Summary of calculated net spin moment per atom and work function in films that contain cobalt

Here we summarize rSCAN calculations in GPAW of the net spin moment per atom and work function for 6 films that contain cobalt. All calculations start from structures relaxed with PBEsol.

| crystal | crystal structure | film | net moment per atom (μB) | work function (eV) |
|---|---|---|---|---|
| MnCo3(001) | – | 8 Å, Mn at the surface | 2.2 | 5.03 |
| Fe2CoPt(110) | Pmmm | 6.3 Å | 2.1 | 4.98 |
| FeCo3(001) | – | 8 Å, Fe at the surface | 2.0 | 5.31 |
| Co3Cu(001) | – | 8 Å, Cu at the surface | 1.4 | 4.99 |
| MnGaCo2(110) | Heusler | 8.0 Å | 1.3 | 4.80 |
| BeCo(110) | CsCl type | 10.9 Å | 0.3 | 4.95 |

Crystals with a larger work function mostly have a larger net spin moment per atom as well, though the trend is not strict. One exception is FeCo3(001), with a work function of 5.31 eV and a net spin moment per atom of 2.0 μB, compared with MnCo3(001), with a work function of 5.03 eV and a net spin moment per atom of 2.2 μB. Its work function is larger, but its net spin moment per atom is smaller. The net spin moment per atom is largest for MnCo3(001), with 2.2 μB, and smallest for BeCo(110), with 0.3 μB.